**Computed band gaps for crystals of space group R3**

For 15 crystals of space group R3, the band gaps have been calculated with HSE06, using VASP 6.6.1. The results are collected in the table below. Before the present calculations, PBEsol had been used to relax the crystal structures. It should be stated that the mean atomic mass follows from the formula alone and is not a calculated quantity.

```
crystal      mean atomic mass (u)  band gap (eV)
Ru3WGe4                      97.2           0.00
Cr2GaCuSe6                   71.1           0.00
NbCr2AlS6                    41.6           0.00
NbCr2AlSe6                   69.8           0.00
NbCr2AlTe6                   98.9           0.00
TiFe2PbO6                    46.3           2.59
Li7VO6                       14.0           3.17
Al3BiO6                      38.6           3.88
Al4GaIn3O12                  35.7           4.48
Li2HfMoO6                    38.4           4.53
LaAlGa2O6                    40.1           4.79
Mg2TiSnO6                    31.1           4.80
Mg2SiSnO6                    29.1           5.34
LuYAl2O6                     41.4           5.97
MgZnSi2O6                    24.2           6.65
```

A larger band gap is, for the most part, accompanied by a lower mean atomic mass. LuYAl2O6 and Li7VO6 form an exception: the larger band gap belongs to LuYAl2O6 (5.97 eV, compared with 3.17 eV), whereas its mean atomic mass (41.4 u) is higher than that of Li7VO6 (14.0 u). A distinction can be drawn between the 10 crystals that contain oxygen, with a mean band gap of 4.62 eV, and the rest, with 0.00 eV.